# Density, minimum direct gap and effective hole mass across a set of crystals that contain silicon

Calculated with r2SCAN in VASP, the density, minimum direct gap and effective hole mass of 17 crystals that contain silicon are collected in the table below.

```
crystal             structure  density (g/cm³)  minimum direct gap (eV)  hole mass (mₑ)
Si5Sn                  P2_1/m            3.228                     0.50             0.2
SnSiO3       cubic perovskite            6.503                     2.49             0.4
Si9Ge                     I-4            2.656                     1.50             0.2
Zn2SiSnSb4                I-4            5.376                     0.55             0.1
Si7Sn3                    R3m            3.788                     0.37             0.2
TiSi3O8                  C2/m            4.269                     2.21             1.4
KSiAsO                    R3m            2.044                     0.94             1.1
SiCO4                  I4_1md            3.046                     5.86             2.1
Si3GeC2                Cmc2_1            3.795                     1.77             0.6
Lu2Si2O7                 C2/m            6.201                     5.28             2.7
Zr3Si5C8                  P-4            4.258                     0.67             0.8
YInSi2O7                   C2            4.498                     4.35             2.5
HfSiO4                P-42_1m            7.495                     3.71             2.1
HfSiO4                  P-3m1            3.382                     4.36             1.4
K2La2Si3O10            I4/mmm            5.085                     4.10             1.3
HfTiSi2O8                Immm            5.913                     1.84             1.7
CdSiO3                    R32            6.123                     2.85             1.3
```

Of all entries, Lu2Si2O7 shows the largest effective hole mass and Zn2SiSnSb4 the smallest, with 2.7 mₑ and 0.1 mₑ respectively. The minimum direct gap and the effective hole mass tend to rise together: crystals with a larger minimum direct gap mostly show a larger effective hole mass. An exception is K2La2Si3O10 against HfTiSi2O8: K2La2Si3O10 has the larger minimum direct gap of the two (4.10 eV against 1.84 eV), yet its effective hole mass of 1.3 mₑ is smaller than that of HfTiSi2O8 (1.7 mₑ).